## Computed values for crystals of space group P2: density of states near the Fermi level, formation energy and mean nearest-neighbour distance

The table lists the density of states near the Fermi level, formation energy and mean nearest-neighbour distance of 12 crystals of space group P2. All values were calculated with PBE in CP2K 2026.2.

```
crystal    DOS within 0.2 eV of the Fermi level (states/eV per atom)  formation energy (eV/atom)  mean nearest-neighbour distance (Å)
GeSn                                                            0.46                      0.1851                                2.835
Ti2Al5Ag                                                        0.66                     −0.1483                                2.778
Ti2Al5Ni                                                        0.63                     −0.2357                                2.702
Ti2Al5Pt                                                        0.58                     −0.3967                                2.746
ZrTaWSi6                                                        0.31                     −0.4380                                2.572
ZrVMoSi6                                                        0.37                     −0.4387                                2.537
TaVMoSi6                                                        0.40                     −0.4691                                2.518
ZrTaVSi6                                                        0.27                     −0.4763                                2.557
ZrTaMoSi6                                                       0.31                     −0.4910                                2.576
ZrHfMoSi6                                                       0.25                     −0.4910                                2.592
ZrTiMoSi6                                                       0.27                     −0.4913                                2.567
ZrTaNbSi6                                                       0.23                     −0.5360                                2.609
```

The formation energy ranges from −0.5360 eV/atom for ZrTaNbSi6 to 0.1851 eV/atom for GeSn. When the crystals are compared, a higher density of states near the Fermi level is usually matched by a higher formation energy. Ti2Al5Ni is an exception. Its density of states near the Fermi level is higher than that of GeSn (0.63 states/eV per atom against 0.46 states/eV per atom). Yet its formation energy, −0.2357 eV/atom, is lower than that of GeSn, 0.1851 eV/atom. The crystals that contain silicon number 8. A mean formation energy of −0.4789 eV/atom is found for them, against −0.1489 eV/atom for the rest.